Crystals that contain nitrogen: calculated volume per atom and density

For 14 crystals that contain nitrogen, we calculated the volume per atom and density with PET-MAD-S 1.6+D3(BJ), using UPET 0.3.1. The results are collected in the table below. Only the mean atomic mass is not a computed quantity here, as it is determined by the formula.

| crystal | structure | mean atomic mass (u) | volume per atom (Å³) | density (g/cm³) |
|---|---|---|---|---|
| H25C23NO4 | P-1 | 7.2 | 9.318 | 1.3 |
| ScAlGaN3 | Imm2 | 30.6 | 9.566 | 5.3 |
| Si3N4 | P31c | 20.0 | 10.347 | 3.2 |
| GaAl3N4 | Pm | 25.8 | 10.557 | 4.1 |
| NbN | I4_1md | 53.5 | 10.793 | 8.2 |
| Mg3ZnSi2Ge2N8 | P1 | 28.2 | 10.954 | 4.3 |
| YBe2N2Cl | P-6m2 | 28.4 | 11.616 | 4.1 |
| B4AsN3 | P-6m2 | 20.0 | 11.905 | 2.8 |
| Al2GaIn3N6 | Cm | 46.0 | 12.866 | 5.9 |
| Sn3N4 | Fd-3m | 58.9 | 13.056 | 7.5 |
| AlGa3In4N8 | Pm | 50.5 | 13.139 | 6.4 |
| LiBiNF | R3m | 62.2 | 14.189 | 7.3 |
| Ca2NF | P-3m1 | 28.3 | 15.307 | 3.1 |
| Zr3N4 | I-43d | 47.1 | 15.386 | 5.1 |

The highest density in the table belongs to NbN (8.2 g/cm³), and the lowest to H25C23NO4 (1.3 g/cm³). A higher density is mostly accompanied by a higher mean atomic mass in this set, though not in every case. An example that departs from the trend is GaAl3N4. Its density of 4.1 g/cm³ lies above the 3.1 g/cm³ of Ca2NF, yet its mean atomic mass is lower: 25.8 u against 28.3 u. Density is the mean atomic mass divided by the volume per atom. Compared with GaAl3N4, Ca2NF has the heavier atoms but also the larger volume per atom, 15.307 Å³ against 10.557 Å³. The larger volume is what makes Ca2NF the less dense crystal. A further exception is found for NbN and LiBiNF: NbN has the higher density (8.2 g/cm³ against 7.3 g/cm³), yet its mean atomic mass of 53.5 u is lower than the value of 62.2 u for LiBiNF. The density of LiBiNF is below that of NbN even though the atoms of LiBiNF are heavier on average. This is explained by the volume per atom of 14.189 Å³ for LiBiNF, compared with 10.793 Å³ for NbN, since the density is the mean atomic mass over the volume per atom.

It should be kept in mind that these calculations do not establish whether every crystal listed can be made. Some exist only on paper.